The table below lists the volume per atom and density of states near the Fermi level of 16 crystals that contain carbon, which I calculated with LDA in VASP 6.6.1.

| crystal | structure | volume per atom (Å³) | DOS within 0.2 eV of the Fermi level (states/eV per atom) |
|---|---|---|---|
| Al4SiC2 | R3m | 13.5 | 0.42 |
| OsBC | P-6m2 | 9.0 | 0.62 |
| TiNbC2 | P6_3mc | 12.2 | 0.48 |
| Cd2C | antifluorite | 15.7 | 0.12 |
| Nb6CN2 | P312 | 13.3 | 0.34 |
| Zr2TaC2N | P3m1 | 11.7 | 0.30 |
| MoSi3C4 | P3m1 | 10.8 | 0.17 |
| V2CO | R-3m | 8.8 | 0.52 |
| Ti2SiC | P-6m2 | 12.6 | 0.37 |
| Si3Ge3C2 | P3m1 | 17.0 | 0.22 |
| ZnCo6GeC2 | P4/mmm | 9.8 | 0.58 |
| NbWCN | Pmn2_1 | 10.4 | 0.13 |
| PbC | WC type | 16.3 | 0.54 |
| Ti3VC4 | I4/mmm | 9.4 | 0.32 |
| Ta3MoC4 | Pmmm | 10.6 | 0.39 |
| VSbC2 | P6_3mc | 13.5 | 0.55 |

OsBC has the highest density of states near the Fermi level in the table, 0.62 states/eV per atom, and Cd2C has the lowest density of states near the Fermi level, 0.12 states/eV per atom. Set side by side, the densities of states near the Fermi level and volumes per atom of these crystals show no clear pattern. Averaged over the 3 crystals that contain nitrogen, the density of states near the Fermi level is 0.26 states/eV per atom. For the rest it is 0.41 states/eV per atom. I expect slightly too high densities, since LDA usually puts the volumes slightly below measured values.